### Sheets that contain tellurium: electron affinity, ionisation energy and minimum direct gap

The table below lists electron affinity, ionisation energy and minimum direct gap for 8 sheets that contain tellurium, calculated with PBEsol+D3(BJ) in SIESTA. These calculations start from structures relaxed earlier with PBE+D3(BJ).

```
crystal                      form  electron affinity (eV)  ionisation energy (eV)  minimum direct gap (eV)
BiSbTeSe2            single layer                     4.7                     5.7                     1.21
Bi2Te2S                  2 layers                     4.6                     5.2                     0.64
BiSbTe2Se                2 layers                     4.6                     5.1                     0.55
BiSb3Te4Se2              2 layers                     4.5                     4.9                     0.48
Sb2Te2Se                 2 layers                     4.4                     4.8                     0.45
In8Te2Se5S           single layer                     4.3                     5.9                     1.58
BiSbTe3      parallel, Te over Te                     4.2                     4.9                     0.85
BiSb5Te9             single layer                     4.2                     5.0                     0.96
```

Crystals with a larger minimum direct gap tend to have a higher ionisation energy as well, though not in every case. For BiSbTe3 and BiSbTe2Se the order is different: BiSbTe3 has the larger minimum direct gap (0.85 eV versus 0.55 eV), while its ionisation energy (4.9 eV) is lower than that of BiSbTe2Se (5.1 eV). The ionisation energy is highest for In8Te2Se5S, with 5.9 eV, and lowest for Sb2Te2Se, with 4.8 eV.